## The band gap and Poisson's ratio of crystals that contain zinc

Using VASP and PBEsol, we obtained the band gap and Poisson's ratio of 11 crystals that contain zinc, listed in the table that follows.

```
crystal            band gap (eV)  Poisson's ratio
TiZn (CsCl type)            0.00           0.3071
LiZnPtSn (F-43m)            0.00           0.3769
MgZnCu2 (Heusler)           0.00           0.3375
MgZn2Te3 (P-3m1)            0.00           0.3173
Mg4ZnSnO6 (P-3m1)           0.56           0.2972
Rb2K2ZnP2 (R3m)             0.87           0.2997
Zn3CdTe3Se (Pmm2)           0.91           0.3136
ZnIn2Se4 (I-4)              0.92           0.2673
MgZnCd2S4 (Pm)              1.64           0.3584
Mg3ZnO4 (P-43m)             2.65           0.3445
Ba2ZnWO6 (Fm-3m)            2.94           0.3091
```

Knowing the Poisson's ratio of a crystal in this set says little about its band gap. For TiZn and Ba2ZnWO6 the Poisson's ratio is nearly the same, 0.3071 and 0.3091, whereas the band gap differs clearly: 0.00 eV for TiZn and 2.94 eV for Ba2ZnWO6.

Calculations with PBEsol usually give band gaps below the measured values.